Table of density of states near the Fermi level, Fermi velocity and lattice parameter a for crystals of the Cu3Au type that contain palladium

Below are density of states near the Fermi level, Fermi velocity and lattice parameter a for 9 crystals of the Cu3Au type that contain palladium. All numbers come from LDA calculations run in GPAW 26.7.0.

```
crystal,DOS within 0.2 eV of the Fermi level (states/eV per atom),mean Fermi velocity (×10⁵ m/s),a (Å)
LaPd3,0.24,7.3,4.118
LuPd3,0.63,3.9,3.978
AlPd3,0.78,3.6,3.818
MnPd3,1.10,3.0,3.809
Pd3Pt,1.86,2.9,3.850
ZrPd3,0.35,2.8,3.934
FePd3,1.00,2.6,3.788
Pd3Pb,0.31,2.2,3.999
TiPd3,0.54,2.1,3.833
```

In general, the lattice parameter a falls as the density of states near the Fermi level rises, with a few departures. Pd3Pt and AlPd3 go against this: Pd3Pt has the higher density of states near the Fermi level (1.86 states/eV per atom against 0.78 states/eV per atom), yet its lattice parameter a is larger, 3.850 Å against 3.818 Å. Of all entries, LaPd3 has the largest lattice parameter a (4.118 Å) and FePd3 the smallest (3.788 Å).